### Computed lattice parameters a across crystals of the Cu3Au type

Runs with SCAN in GPAW 26.7.0 give the lattice parameters a of 8 crystals of the Cu3Au type shown below. The mean atomic mass is not a calculated result. It follows from the formula.

\begin{tabular}{lrr}
\hline
crystal & a (Å) & mean atomic mass (u) \\
\hline
LiAl3 & 3.999 & 22.0 \\
YGa3 & 4.230 & 74.5 \\
YAl3 & 4.241 & 42.5 \\
YIn3 & 4.589 & 108.3 \\
YTl3 & 4.693 & 175.5 \\
YPb3 & 4.825 & 177.6 \\
NaPb3 & 4.856 & 161.1 \\
BaPb3 & 5.086 & 189.7 \\
\hline
\end{tabular}

Crystals with a larger lattice parameter a tend to have a higher mean atomic mass as well. Exceptions exist, among them YAl3 and YGa3. The lattice parameter a of YAl3 is larger (4.241 Å versus 4.230 Å), while its mean atomic mass is lower (42.5 u versus 74.5 u). The 3 crystals that contain lead have a mean lattice parameter a of 4.922 Å, the rest 4.350 Å. Going down the group, the lattice parameter a does not change in one direction: YAl3 4.241 Å, YGa3 4.230 Å, YIn3 4.589 Å, YTl3 4.693 Å.